For 11 crystals of space group Cm, the table gives the mean nearest-neighbour distance, density and formation energy. These values come from calculations with PET-OMat-S, carried out in UPET 0.3.1. The mean atomic mass comes straight from the formula and is not an outcome of the calculations.

| crystal | mean nearest-neighbour distance (Å) | density (g/cm³) | formation energy (eV/atom) | mean atomic mass (u) |
|---|---|---|---|---|
| Mg2SeS | 2.503 | 2.7 | −1.334 | 39.91 |
| Al3InB2P6 | 2.171 | 3.1 | −0.292 | 33.60 |
| Sc2Al3BN6 | 1.829 | 3.4 | −1.267 | 22.14 |
| Si6GeSn2C3 | 2.085 | 4.0 | 0.353 | 42.88 |
| AlGaIn2AsP3 | 2.452 | 4.3 | −0.346 | 61.77 |
| Al2Ga4As5P | 2.454 | 4.4 | −0.396 | 61.54 |
| GaIn5As6 | 2.601 | 5.3 | −0.244 | 91.11 |
| Ge2Sb2Se5 | 2.644 | 5.3 | −0.216 | 87.07 |
| Hf4Te3S5 | 2.631 | 6.6 | −1.275 | 104.75 |
| ZrHf2Ti2N5 | 2.184 | 9.2 | −1.778 | 61.40 |
| Zr2Hf3C4N | 2.306 | 10.3 | −1.184 | 78.00 |

As a rule, though not a strict one, the crystals with a larger mean nearest-neighbour distance are also those with a higher mean atomic mass. One exception is Mg2SeS compared with Zr2Hf3C4N. Although the mean nearest-neighbour distance of Mg2SeS is larger, at 2.503 Å against 2.306 Å, its mean atomic mass of 39.91 u is lower than the 78.00 u of Zr2Hf3C4N. The largest mean nearest-neighbour distance in the table belongs to Ge2Sb2Se5, at 2.644 Å, and the smallest to Sc2Al3BN6, at 1.829 Å.